Using MACE-MPA-0+D3(BJ) in MACE, we computed the Debye temperature and shear modulus of 11 crystals of three elements. The table summarizes what came out.

```
crystal	elastic Debye temperature (K)	shear modulus (GPa)
TiSiO4 (Pmmm)	932	146.8
ZrSiSe (P4/nmm)	506	99.7
AlIn3O6 (R3)	504	78.4
Sc3Ga5N8 (I-4m2)	495	58.7
LuScO3 (C2/m)	371	47.8
CaMg2As2 (P-3m1)	384	37.8
GaAlAs2 (P-4m2)	331	35.6
SnSiO4 (F-43m)	369	24.7
Si3SnO8 (C2)	365	23.9
RbNaS3 (Cmc2_1)	211	9.1
Cs2GeI6 (Fm-3m)	84	3.7
```

Sorting by shear modulus and by Debye temperature gives broadly similar orders, since crystals with a higher shear modulus tend to have a higher Debye temperature. LuScO3 and CaMg2As2 go against this tendency. The shear modulus of LuScO3 (47.8 GPa) is higher than that of CaMg2As2 (37.8 GPa), yet its Debye temperature (371 K) is lower than the Debye temperature of CaMg2As2 (384 K).